We calculated the maximum zone-centre phonon frequency without LO shift and mean nearest-neighbour distance of 10 crystals of four elements. The method was PBE+D3(BJ), and the program was the unnamed code.

| crystal | structure | max. phonon at Γ, no LO shift (cm⁻¹) | mean nearest-neighbour distance (Å) |
|---|---|---|---|
| HgPbTeSe | R3m | 142 | 2.82 |
| ScSbTeSe2 | R3m | 255 | 2.79 |
| Li3AgAuBr5 | Imm2 | 277 | 2.70 |
| ScInSiS | P3m1 | 322 | 2.56 |
| GaIn3Se3S | Pm | 293 | 2.54 |
| LiYI2F2 | R3m | 557 | 2.46 |
| Ga4TeSeS2 | P3m1 | 318 | 2.44 |
| WMoSe2S2 | Cm | 429 | 2.44 |
| ScBiS2O | P4/nmm | 526 | 2.41 |
| KCuH2O2 | C2 | 3550 | 1.40 |

In most cases, a crystal with a larger mean nearest-neighbour distance has a lower maximum zone-centre phonon frequency without LO shift. This is a tendency, not a law. Ga4TeSeS2 and LiYI2F2 are a counterexample. With 2.46 Å against 2.44 Å, LiYI2F2 has the larger mean nearest-neighbour distance. But its maximum zone-centre phonon frequency without LO shift is higher: 557 cm⁻¹, against 318 cm⁻¹ for Ga4TeSeS2. The mean nearest-neighbour distance ranges from 1.40 Å for KCuH2O2 to 2.82 Å for HgPbTeSe.